**Films that contain indium: calculated ionisation energy, electron affinity and minimum direct gap**

For 14 films that contain indium, we calculated the ionisation energy, electron affinity and minimum direct gap with PBEsol, using CP2K. The results are given below. Structural relaxation had been carried out with PBE before the present calculations.

<table>
<tr><th>crystal</th><th>crystal structure</th><th>film</th><th>ionisation energy (eV)</th><th>electron affinity (eV)</th><th>minimum direct gap (eV)</th></tr>
<tr><td>InP(110)</td><td>zinc blende</td><td>6.3 Å</td><td>5.38</td><td>4.715</td><td>1.1</td></tr>
<tr><td>AlInO3(010)</td><td>Cc</td><td>12.3 Å</td><td>6.54</td><td>4.562</td><td>2.0</td></tr>
<tr><td>InBP2(11-20)</td><td>P3m1</td><td>3.7 Å</td><td>5.42</td><td>4.559</td><td>0.9</td></tr>
<tr><td>InAlN2(110)</td><td>I-42d</td><td>10.1 Å</td><td>5.38</td><td>4.468</td><td>1.1</td></tr>
<tr><td>In3SbAsN(11-20)</td><td>P3m1</td><td>8.3 Å</td><td>4.77</td><td>4.462</td><td>0.4</td></tr>
<tr><td>InBiO3(100)</td><td>Pnma</td><td>9.1 Å</td><td>5.87</td><td>4.222</td><td>1.7</td></tr>
<tr><td>In2AsP(110)</td><td>I-42d</td><td>8.6 Å</td><td>5.03</td><td>4.061</td><td>1.0</td></tr>
<tr><td>AlIn4Sb3N2(11-20)</td><td>R3m</td><td>4.1 Å</td><td>4.98</td><td>3.941</td><td>1.0</td></tr>
<tr><td>LiInTe2(110)</td><td>I-42d</td><td>4.6 Å</td><td>5.54</td><td>3.908</td><td>1.7</td></tr>
<tr><td>Ga2InBiAs2(11-20)</td><td>P3m1</td><td>8.6 Å</td><td>4.44</td><td>3.906</td><td>0.5</td></tr>
<tr><td>AlIn4P5(11-20)</td><td>R3m</td><td>4.1 Å</td><td>5.77</td><td>3.859</td><td>2.0</td></tr>
<tr><td>Sc4AlInN6(010)</td><td>Cmmm</td><td>20.2 Å</td><td>3.89</td><td>3.523</td><td>0.4</td></tr>
<tr><td>SrIn2As2(11-20)</td><td>P6_3/mmc</td><td>8.6 Å</td><td>3.65</td><td>3.461</td><td>0.2</td></tr>
<tr><td>Al5In2N7(0001)</td><td>–</td><td>15 Å, In at the surface</td><td>2.63</td><td>2.203</td><td>0.6</td></tr>
</table>

A higher ionisation energy is, in most cases, accompanied by a larger minimum direct gap. In3SbAsN(11-20) departs from this trend. Its ionisation energy is higher than that of Al5In2N7(0001) (4.77 eV against 2.63 eV), yet its minimum direct gap is smaller (0.4 eV against 0.6 eV). The mean ionisation energy is 4.33 eV among the 5 crystals that contain nitrogen and 5.29 eV among the rest. Of the crystals in the table, AlInO3(010) has the highest ionisation energy (6.54 eV) and Al5In2N7(0001) the lowest ionisation energy (2.63 eV).